# Calculated mean nearest-neighbour distance and density of crystals of space group P4/mmm

I calculated the mean nearest-neighbour distance and density of 8 crystals of space group P4/mmm with PBEsol+D3(BJ), using VASP 6.6.1, and collected the results in the table below. Unlike the other columns, the mean atomic mass needs no calculation beyond the formula.

```
crystal     mean nearest-neighbour distance (Å)  density (g/cm³)  mean atomic mass (u)
CuAu                                     2.6376            15.80                   130
RbZn4As3                                 2.6118             5.78                    71
ZnCdO2                                   2.2433             7.67                    52
CsNaPb2Br6                               3.1174             4.50                   105
LuInN2                                   2.3271            10.41                    79
LaInN2                                   2.4511             7.63                    70
LaAl2SbO6                                2.0083             6.62                    41
LaBi2ClO4                                2.3979             8.10                    82
```

Of all the crystals here, CsNaPb2Br6 has the largest mean nearest-neighbour distance (3.1174 Å) and LaAl2SbO6 the smallest mean nearest-neighbour distance (2.0083 Å). On the whole, a larger mean nearest-neighbour distance goes with a higher mean atomic mass in this table. Against this tendency, the mean atomic mass of RbZn4As3 (71 u) is lower than that of LaBi2ClO4 (82 u), although RbZn4As3 has a larger mean nearest-neighbour distance (2.6118 Å against 2.3979 Å). LaInN2 is a further exception when compared with LuInN2. Its mean nearest-neighbour distance of 2.4511 Å is larger than the 2.3271 Å of LuInN2, and still its mean atomic mass of 70 u is lower than the 79 u of LuInN2.